The table below lists the volume per atom and maximum atomic spin moment of 12 crystals that contain tin. All values were calculated with PBEsol in SIESTA.

| crystal | volume per atom (Å³) | max. spin moment of an atom (μB) |
|---|---|---|
| VSn3Se2S6 (C2) | 23.58 | 0.825 |
| VSnS4 (Imma) | 20.90 | 0.753 |
| VInSnC (P3m1) | 19.43 | 0.630 |
| CoCu2SnS4 (C2) | 18.81 | 1.861 |
| FeCu5Sn6 (R-3) | 18.16 | 1.785 |
| CoCu2Ag3Sn2 (R3m) | 16.24 | 1.475 |
| CoNi2Sn2S2 (C2/m) | 15.64 | 0.617 |
| VRh2Sn (I4/mmm) | 14.95 | 1.119 |
| Co2AgSn (Pmm2) | 14.36 | 1.328 |
| CoNi3Ag2Sn2 (Pm) | 14.31 | 1.271 |
| Co2Cu3AgSn2 (Amm2) | 13.98 | 0.702 |
| MoSnO4 (Pmn2_1) | 11.98 | 1.574 |

Among these crystals, the maximum atomic spin moment is largest for CoCu2SnS4, where it reaches 1.861 μB. It is smallest for CoNi2Sn2S2, at 0.617 μB. Sorting the crystals by volume per atom does not bring any order into the maximum atomic spin moment. In this table, the two properties are not clearly related. The 4 crystals that contain vanadium have a mean maximum atomic spin moment of 0.832 μB, while the rest have a mean of 1.327 μB.